Table of defect formation energy and density of states near the Fermi level for point defects in crystals that contain lead

We calculate the defect formation energy and density of states near the Fermi level of 6 point defects in crystals that contain lead with PBEsol, using VASP, and collect the results in the table below.

```
crystal	crystal structure	defect	defect formation energy (eV)	DOS within 0.4 eV of the Fermi level (states/eV per atom)
LaPb3	P4/mmm	La interstitial, +1% biaxial strain in the (001) plane, cell of 33 atoms	1.225	0.580
Au2PbP2	Cmcm	Au vacancy (3-fold site), cell of 29 atoms	0.771	0.315
Si5Ge5Pb2	P3m1	Ge vacancy (site 3 of 5), cell of 35 atoms	3.054	0.244
PbHCl	P6_3/mmc	H vacancy, cell of 23 atoms	-0.279	0.154
YPbPS	P4/mmm	S-on-P antisite, cell of 32 atoms	-1.077	0.125
Si3Ge4Pb	P-4m2	Si-on-Ge antisite (next to 2 Pb and 2 Si), cell of 32 atoms	0.118	0.117
```

In most cases, a higher defect formation energy goes together with a higher density of states near the Fermi level. The tendency does not hold for the Ge vacancy in Si5Ge5Pb2 and the La interstitial in LaPb3. With 3.054 eV against 1.225 eV, the Ge vacancy in Si5Ge5Pb2 has the higher defect formation energy, yet its density of states near the Fermi level (0.244 states/eV per atom) is lower than that of the La interstitial in LaPb3 (0.580 states/eV per atom). For density of states near the Fermi level, the values run between 0.117 states/eV per atom for the Si-on-Ge antisite in Si3Ge4Pb and 0.580 states/eV per atom for the La interstitial in LaPb3.

We treat the defects as neutral and compute their energies for atom exchange with the pure elements.